This table holds calculated density and volume per atom for 10 crystals of the Cu3Au type that contain carbon. The method was PBE, run in VASP.

```
crystal  density (g/cm³)  volume per atom (Å³)
B3C                    3                   6.2
FeC3                   5                   7.4
CoC3                   5                   7.5
PC3                    3                   8.7
PtC3                  10                   9.7
Si3C                   3                  12.4
Mo3C                   9                  13.2
Os3C                  18                  13.3
K3C                    2                  33.5
Ba3C                   5                  34.1
```

The volume per atom ranges from 6.2 Å³ for B3C to 34.1 Å³ for Ba3C. Sorting by the volume per atom does not sort the density in any clear way.

The density follows from two numbers. One is the mean atomic mass in u. The other is the volume per atom in Å³. Their ratio times 1.6605 is the density in g/cm³. Compare Mo3C and Os3C. Their volume per atom is close, at 13.2 Å³ and 13.3 Å³. Their density is far apart, at 9 g/cm³ and 18 g/cm³.